What follows is a table of 10 crystals of three elements, each given with its Fermi velocity and density of states near the Fermi level. None of these figures was measured: they come from calculations with WC, carried out in FLEUR. The geometries were not optimised in these calculations but taken from an earlier relaxation with r2SCAN.

```
crystal                mean Fermi velocity (×10⁵ m/s)  DOS within 0.2 eV of the Fermi level (states/eV per atom)
TaNbC2 (P4/mmm)                                  8.58                                                        0.3
TaCo2Mo (Cmmm)                                   3.96                                                        1.0
ZrHfSi2 (P4/mmm)                                 3.81                                                        0.2
GaInTe2 (P4/mmm)                                 7.67                                                        0.5
TiZnPt2 (Heusler)                                4.54                                                        0.7
CoAuSn2 (P-3m1)                                  6.17                                                        0.6
HfTaC (P3m1)                                     3.02                                                        0.9
InAuSe2 (R3m)                                    3.69                                                        0.3
HfWN2 (P3m1)                                     2.21                                                        0.3
LaPdSn (half-Heusler)                            1.87                                                        1.7
```

Within this set, density of states near the Fermi level and Fermi velocity vary without an evident link.